This table gives calculated values of mean nearest-neighbour distance, formation energy and density for 9 crystals of space group P2/m. The calculations were done with SevenNet-0 in SevenNet. The mean atomic mass is included for comparison. It follows from the formula rather than from the calculations.

```
crystal,mean nearest-neighbour distance (Å),formation energy (eV/atom),mean atomic mass (u),density (g/cm³)
Ge6SeS5,2.596,-0.16,56.25,4.44
HfTiNb2N4,2.180,-1.39,58.52,8.94
BaLuAl4Ge4,2.659,-0.36,71.07,5.14
Sn6SeS5,2.852,-0.41,79.29,5.15
Al2WMo3,2.661,-0.08,87.61,9.23
TiMo7,2.674,-0.10,89.94,9.37
Pb6SeS5,3.010,-0.55,123.54,7.43
TaW2Mo,2.744,-0.20,161.15,16.11
TaW,2.749,-0.16,182.39,17.70
```

The mean nearest-neighbour distance ranges from 2.180 Å for HfTiNb2N4 up to 3.010 Å for Pb6SeS5. As a rule, crystals with a higher mean atomic mass also have a larger mean nearest-neighbour distance, though there are exceptions. Not every pair follows this. The mean nearest-neighbour distance of TiMo7 (2.674 Å) is smaller than that of Sn6SeS5 (2.852 Å), even though TiMo7 has a higher mean atomic mass, 89.94 u against 79.29 u. Look at Ge6SeS5 2.596 Å, Sn6SeS5 2.852 Å, Pb6SeS5 3.010 Å. Here one element is replaced by the next one down its group each time, and the mean nearest-neighbour distance goes up with every step.